Using SevenNet 0.13.0 with SevenNet-0, we computed density and mean nearest-neighbour distance for 11 crystals that contain aluminium. The values follow. The column of mean atomic mass needs no calculation, since the formula fixes it.

```
crystal	structure	density (g/cm³)	mean nearest-neighbour distance (Å)	mean atomic mass (u)
ErAlP2O8	I-4m2	4.949	1.66	32
InAlN2	Cm	5.348	1.98	42
AlGaIn2N4	Aem2	5.897	1.98	48
Sc2AlIn3N6	P1	5.190	2.04	45
AlGaAsN	Pmm2	4.706	2.08	46
Al5InP6	Cm	2.784	2.39	36
AlCuSe2	I-42d	4.638	2.43	62
AlNiCu	P3m1	6.602	2.47	50
La2Al6AuPt	Cm	6.636	2.65	83
CeAl2Ga2	I4/mmm	5.602	2.69	67
Er2Al3Cu	R-3m	6.991	2.84	80
```

Of all entries, Er2Al3Cu has the largest mean nearest-neighbour distance, at 2.84 Å, and ErAlP2O8 the smallest, at 1.66 Å. Crystals whose mean nearest-neighbour distance is larger tend to have a higher mean atomic mass as well. One case against the tendency is Al5InP6 versus AlGaIn2N4: mean nearest-neighbour distance 2.39 Å against 1.98 Å, but mean atomic mass 36 u against 48 u, so the mean atomic mass of Al5InP6 is lower. Although Al5InP6 and AlCuSe2 nearly match in mean nearest-neighbour distance (2.39 Å against 2.43 Å), their mean atomic masses are clearly apart, 36 u against 62 u. Calculations of this kind do not show whether all of these crystals can be made, and some exist only on paper.